This table holds calculated values of maximum atomic spin moment, density of states near the Fermi level and degree of spin polarisation near the Fermi level for 9 crystals of three elements. The calculations used LDA and were run in GPAW. No calculation was needed for the mean atomic mass, which follows from the formula.

| crystal | mean atomic mass (u) | max. spin moment of an atom (μB) | DOS within 0.2 eV of the Fermi level (states/eV per atom) | degree of spin polarisation (%) |
|---|---|---|---|---|
| MnZnO2 (P-6m2) | 38 | 4.15 | 0.279 | 20.53 |
| CaMnO3 (cubic perovskite) | 29 | 2.44 | 0.363 | 67.63 |
| MnMoO4 (Cmmm) | 36 | 2.16 | 0.498 | 44.35 |
| MnGaNi2 (I4/mmm) | 61 | 2.92 | 0.638 | 21.84 |
| Ta2MnFe (P4/mmm) | 118 | 0.74 | 0.692 | 48.33 |
| Co3Cu3Sn2 (R3m) | 76 | 1.31 | 0.837 | 43.39 |
| CoWAs (P4/nmm) | 106 | 0.19 | 0.945 | 6.80 |
| CoNiSi (half-Heusler) | 49 | 0.66 | 1.462 | 50.63 |
| AlInCo4 (P-6m2) | 63 | 1.20 | 1.710 | 61.23 |

At the top of the maximum atomic spin moment range stands MnZnO2 with 4.15 μB. At the bottom stands CoWAs with 0.19 μB. Crystals with a larger maximum atomic spin moment mostly have a lower density of states near the Fermi level. Compare AlInCo4 and CoWAs: the maximum atomic spin moment is 1.20 μB for AlInCo4 and 0.19 μB for CoWAs, while the density of states near the Fermi level is 1.710 states/eV per atom and 0.945 states/eV per atom. Against the tendency, the density of states near the Fermi level of AlInCo4 is higher. Crystals that contain oxygen (3 in the table) reach a mean maximum atomic spin moment of 2.92 μB, compared with 1.17 μB for the rest.